This table gives the mean nearest-neighbour distance and minimum direct gap of 11 crystals that contain arsenic, as obtained from TPSS calculations carried out in VASP. Unlike the other columns, the mean atomic mass does not come from the calculations but simply from the formula.

```json
[
  {"crystal": "MgCd2AsP", "structure": "P3m1", "mean nearest-neighbour distance (Å)": 2.7203, "mean atomic mass (u)": 71.0, "minimum direct gap (eV)": 0.2},
  {"crystal": "Mg4ZnHgAs4", "structure": "P3m1", "mean nearest-neighbour distance (Å)": 2.6901, "mean atomic mass (u)": 66.3, "minimum direct gap (eV)": 0.2},
  {"crystal": "AlInSbAs", "structure": "Pmm2", "mean nearest-neighbour distance (Å)": 2.6042, "mean atomic mass (u)": 84.6, "minimum direct gap (eV)": 0.2},
  {"crystal": "Al2Ga3InAs6", "structure": "P3m1", "mean nearest-neighbour distance (Å)": 2.4894, "mean atomic mass (u)": 69.0, "minimum direct gap (eV)": 0.3},
  {"crystal": "GaAlAs2", "structure": "P-4m2", "mean nearest-neighbour distance (Å)": 2.4704, "mean atomic mass (u)": 61.6, "minimum direct gap (eV)": 1.1},
  {"crystal": "Al4As3P", "structure": "Pm", "mean nearest-neighbour distance (Å)": 2.4261, "mean atomic mass (u)": 45.5, "minimum direct gap (eV)": 1.8},
  {"crystal": "Al3As2P", "structure": "Imm2", "mean nearest-neighbour distance (Å)": 2.4107, "mean atomic mass (u)": 43.6, "minimum direct gap (eV)": 1.6},
  {"crystal": "B6Sb5As", "structure": "P3m1", "mean nearest-neighbour distance (Å)": 2.2266, "mean atomic mass (u)": 62.4, "minimum direct gap (eV)": 0.7},
  {"crystal": "AlBAs2", "structure": "R3m", "mean nearest-neighbour distance (Å)": 2.1958, "mean atomic mass (u)": 46.9, "minimum direct gap (eV)": 0.6},
  {"crystal": "BAs", "structure": "zinc blende", "mean nearest-neighbour distance (Å)": 2.0824, "mean atomic mass (u)": 42.9, "minimum direct gap (eV)": 3.3},
  {"crystal": "AlB2AsP2", "structure": "P3m1", "mean nearest-neighbour distance (Å)": 2.0428, "mean atomic mass (u)": 30.9, "minimum direct gap (eV)": 1.7}
]
```

- Looking down the table, one sees that the mean atomic mass mostly follows the mean nearest-neighbour distance: crystals with a larger mean nearest-neighbour distance usually have a higher mean atomic mass.
- A comparison of Al4As3P with B6Sb5As runs against this tendency: Al4As3P has a larger mean nearest-neighbour distance (2.4261 Å against 2.2266 Å), and yet its mean atomic mass, 45.5 u, is lower than the 62.4 u of B6Sb5As.
- Among the crystals in the table, MgCd2AsP has the largest mean nearest-neighbour distance (2.7203 Å) and AlB2AsP2 has the smallest mean nearest-neighbour distance (2.0428 Å).

Whether all of these crystals can be made is not something these calculations show, and some exist only on paper.